## Crystals of space group F-43m: minimum optical phonon frequency, Poisson's ratio, shear modulus and elastic constant C44

Each of the 9 crystals of space group F-43m in this table has its minimum optical phonon frequency, Poisson's ratio, shear modulus and elastic constant C44 given, calculated with PET-OMat-S in UPET.

```
crystal   min. optical phonon at Γ (cm⁻¹)  Poisson's ratio  shear modulus (GPa)  C44 (GPa)
TaMnAlNi                           189.63            0.343                67.39      104.8
AlCoNiRu                           187.35            0.346                64.73      131.8
AlNiCu2                            167.16            0.395                33.89      106.9
HfInFeCo                           163.15            0.255                89.54       94.1
NbNiCu2                            151.13            0.427                25.97       76.2
WSBr                                90.51            0.258                27.92       34.9
ErYCdAg                             64.84            0.311                26.08       33.1
NbNi4Sn                            -42.49            0.378                47.19       62.0
SiGeO4                            -116.51            0.354                40.99       62.8
```

Crystals with a higher elastic constant C44 mostly have a higher minimum optical phonon frequency too. Compare SiGeO4 and WSBr. The elastic constant C44 of SiGeO4 is higher, 62.8 GPa against 34.9 GPa, but its minimum optical phonon frequency is lower: -116.51 cm⁻¹ against 90.51 cm⁻¹. Split the table: 3 crystals contain aluminium. Their mean minimum optical phonon frequency is 181.38 cm⁻¹, against 51.77 cm⁻¹ for the rest. The minimum optical phonon frequency ranges from -116.51 cm⁻¹ for SiGeO4 up to 189.63 cm⁻¹ for TaMnAlNi.

One thing to read off this table: a negative frequency here is an imaginary frequency written with a minus sign. Where one appears, the structure is not stable in this form.